### Crystals of space group C2/m: computed volume per atom, shear modulus and minimum optical phonon frequency

The following table holds the volume per atom, shear modulus and minimum optical phonon frequency of 8 crystals of space group C2/m. All values come from calculations with PET-OMAD-S in UPET 0.3.1.

| crystal | volume per atom (Å³) | shear modulus (GPa) | min. optical phonon at Γ (cm⁻¹) |
|---|---|---|---|
| NaTlSb2Te4 | 31.7 | 17 | 45 |
| Pt2RhTe6 | 24.1 | 24 | 50 |
| NbAsP | 16.6 | 87 | 138 |
| Zr6C5 | 14.0 | 128 | 182 |
| W3Mo2Si10 | 13.3 | 164 | 92 |
| HfNb2C3 | 11.4 | 154 | 116 |
| Ta4NbC5 | 11.0 | 153 | 87 |
| YAl2GaN4 | 10.1 | 122 | 111 |

The largest value of the volume per atom belongs to NaTlSb2Te4 (31.7 Å³) and the smallest to YAl2GaN4 (10.1 Å³). Sorting by volume per atom, we find that the shear modulus mostly falls as the volume per atom rises. A comparison of W3Mo2Si10 and YAl2GaN4 runs against this tendency. W3Mo2Si10 has the larger volume per atom of the two (13.3 Å³ against 10.1 Å³), while its shear modulus (164 GPa) is higher than that of YAl2GaN4 (122 GPa). Grouping the 3 crystals that contain carbon gives a mean volume per atom of 12.1 Å³. Outside this group the mean is 19.2 Å³.